The values below are calculated, not measured. They give the density of states near the Fermi level, outward shift of the neighbours and maximum shift of a host atom of 9 germanium vacancies in crystals that contain carbon, from GFN1-xTB runs in tblite.

```
crystal     crystal structure                                                                defect  DOS within 0.4 eV of the Fermi level (states/eV per atom)  mean outward shift of neighbours (Å)  max. shift of a host atom (Å)
Si6Ge5C                  P3m1                            Ge vacancy (site 1 of 5), cell of 35 atoms                                                      0.264                                -0.508                          0.562
Si4Ge2SnC3               P3m1                            Ge vacancy (4-fold site), cell of 29 atoms                                                      0.171                                -0.453                          0.531
Ge3C                     P3m1                            Ge vacancy (next to 3 C), cell of 35 atoms                                                      0.224                                 0.486                          0.489
Si4Ge4SnC                  Cm                            Ge vacancy (site 1 of 4), cell of 29 atoms                                                      0.266                                -0.551                          0.887
Si4Ge11C                   Pm                           Ge vacancy (site 7 of 11), cell of 31 atoms                                                      0.234                                -0.024                          0.113
Ge5C                     C2/m                            Ge vacancy (site 4 of 5), cell of 23 atoms                                                      0.287                                -0.203                          0.631
Si2GeC                   P3m1  Ge vacancy, +2% biaxial strain in the (0001) plane, cell of 35 atoms                                                      0.244                                 0.166                          0.378
GeC                      Imm2                            Ge vacancy (site 2 of 3), cell of 29 atoms                                                      0.151                                 0.239                          0.251
Si3Ge3SnC                P3m1                            Ge vacancy (site 2 of 3), cell of 31 atoms                                                      0.254                                -0.172                          0.265
```

As a rule, the density of states near the Fermi level is higher where the maximum shift of a host atom is larger. The rule does not always hold. The Ge vacancy in Si3Ge3SnC and the Ge vacancy in Si4Ge2SnC3 are a counterexample. With 0.531 Å against 0.265 Å, the Ge vacancy in Si4Ge2SnC3 has the larger maximum shift of a host atom. But its density of states near the Fermi level is lower: 0.171 states/eV per atom, against 0.254 states/eV per atom for the Ge vacancy in Si3Ge3SnC.